The values of densities shown here for 10 crystals of two elements were obtained from calculations with r2SCAN, run in GPAW. The mean atomic mass is not a result of the calculations, but follows directly from the chemical formula.

| crystal | structure | mean atomic mass (u) | density (g/cm³) |
|---|---|---|---|
| Re3B | Cmcm | 142.4 | 19.3 |
| PdSb4 | Ccce | 118.7 | 7.8 |
| RuSi | P6_3/mmc | 64.6 | 6.4 |
| Ge7Sn5 | C2 | 91.8 | 6.1 |
| GaGe | NiAs type | 71.2 | 6.1 |
| AgCl | Cmcm | 71.7 | 5.8 |
| Ba2Sb | I4/mmm | 132.1 | 5.0 |
| SiGe7 | Cm | 67.1 | 4.9 |
| SiGe2 | Pm | 57.8 | 4.4 |
| AlP | P4_2/mnm | 29.0 | 2.2 |

- On the whole, mean atomic mass and density rise together in this table: where the mean atomic mass is higher, the density is mostly higher too.
- A departure from this pattern is seen for Ba2Sb and RuSi. Their mean atomic masses are 132.1 u and 64.6 u, so Ba2Sb has the higher mean atomic mass, but the densities are 5.0 g/cm³ and 6.4 g/cm³, so the density of Ba2Sb is lower.
- Density equals mean atomic mass over volume per atom. The atoms of Ba2Sb are heavier than those of RuSi, but they also take up more room, 43.9 Å³ compared with 16.8 Å³, and this is what makes Ba2Sb the less dense crystal.
- The highest density in the table belongs to Re3B (19.3 g/cm³), the lowest to AlP (2.2 g/cm³).